The 7 crystals that contain mercury in the following table are characterised by their minimum direct gap, effective electron mass and density, each value being the result of a calculation with r2SCAN in the unnamed plane-wave code.

| crystal | minimum direct gap (eV) | electron mass (mₑ) | density (g/cm³) |
|---|---|---|---|
| MgCdHgSe3 (P3m1) | 0.657 | 0.08 | 5.6 |
| MgZn2HgTe4 (P-4m2) | 1.210 | 0.11 | 5.7 |
| Zn3Hg2SeS4 (I-4m2) | 0.709 | 0.11 | 5.9 |
| ZnCdHgSe3 (Imm2) | 0.530 | 0.06 | 6.3 |
| ZnCd3Hg2Te6 (P3m1) | 0.500 | 0.05 | 6.3 |
| CdHg2S3 (Imm2) | 0.337 | 0.04 | 6.5 |
| HgPb3Se4 (R-3m) | 0.721 | 0.21 | 8.5 |

A tendency can be seen between the two properties, in that a larger effective electron mass usually comes with a larger minimum direct gap. Compare HgPb3Se4 and MgZn2HgTe4. Although the effective electron mass of HgPb3Se4 is larger (0.21 mₑ against 0.11 mₑ), its minimum direct gap (0.721 eV) is smaller than the 1.210 eV of MgZn2HgTe4. Grouping the crystals shows a mean minimum direct gap of 0.506 eV for the 4 that contain cadmium, set against 0.880 eV for all the others. Of the crystals listed, MgZn2HgTe4 has the largest minimum direct gap, 1.210 eV, and CdHg2S3 the smallest, at 0.337 eV.